For 10 films that contain tellurium, the minimum direct gap, mean nearest-neighbour distance and ionisation energy below were computed with r2SCAN using VASP 6.6.1.

| crystal | crystal structure | film | minimum direct gap (eV) | mean nearest-neighbour distance (Å) | ionisation energy (eV) |
|---|---|---|---|---|---|
| SnPbTe2(110) | P4/mmm | 9.6 Å | 0.462 | 3.1151 | 4.2 |
| RuTe2(001) | Pa-3 | 9.6 Å | 0.660 | 2.5830 | 4.9 |
| Sn3Te2Se(010) | C2/m | 13.1 Å | 0.696 | 2.8886 | 4.6 |
| CdAg2SiTe4(100) | I-42m | 15.7 Å | 1.047 | 2.6147 | 5.6 |
| Sn2TeSe(11-20) | R-3m | 4.3 Å | 1.457 | 2.8042 | 4.9 |
| Cd3TeSeS(100) | Imm2 | 6.5 Å | 1.618 | 2.5983 | 5.6 |
| Zn5TeSeS3(010) | Imm2 | 5.9 Å | 1.911 | 2.3434 | 5.3 |
| MgHg2Te2S(11-20) | P3m1 | 4.5 Å | 2.029 | 2.5786 | 5.7 |
| KNaTe(001) | Pnma | 9.2 Å | 2.351 | 3.1573 | 3.6 |
| TeO2(101) | P4_12_12 | 12.2 Å | 3.050 | 1.8848 | 6.3 |

Crystals with a larger mean nearest-neighbour distance mostly have a lower ionisation energy. CdAg2SiTe4(100) goes against this: its mean nearest-neighbour distance is larger than that of RuTe2(001) (2.6147 Å against 2.5830 Å), yet its ionisation energy is higher (5.6 eV against 4.9 eV). Of all entries, KNaTe(001) has the largest mean nearest-neighbour distance, at 3.1573 Å, while TeO2(101) has the smallest, at 1.8848 Å.